# The elastic constant C44 and mean nearest-neighbour distance of crystals of space group F-43m that contain tin

Calculated values of the elastic constant C44 and mean nearest-neighbour distance are given below for 10 crystals of space group F-43m that contain tin. They were obtained with PET-MAD-S 1.6, using UPET 0.3.1.

```
crystal   C44 (GPa)  mean nearest-neighbour distance (Å)
Li2HgSn          31                                 2.93
MgAgAuSn          8                                 2.92
AgAu2Sn          20                                 2.92
LiCdAuSn         28                                 2.91
LiMgAgSn         48                                 2.89
LiInPtSn         33                                 2.86
LiCdPtSn         61                                 2.82
CuAgPdSn         44                                 2.76
InCu4Sn          44                                 2.66
Cu4PdSn          43                                 2.57
```

As a rule, though not without exceptions, the crystals with the higher elastic constants C44 are those with the smaller mean nearest-neighbour distances. The tendency does not hold for LiMgAgSn and Cu4PdSn. Here LiMgAgSn has the higher elastic constant C44 (48 GPa, against 43 GPa for Cu4PdSn), but its mean nearest-neighbour distance, 2.89 Å, is larger than the 2.57 Å found for Cu4PdSn. The values of the mean nearest-neighbour distance extend from 2.57 Å, obtained for Cu4PdSn, up to 2.93 Å, obtained for Li2HgSn.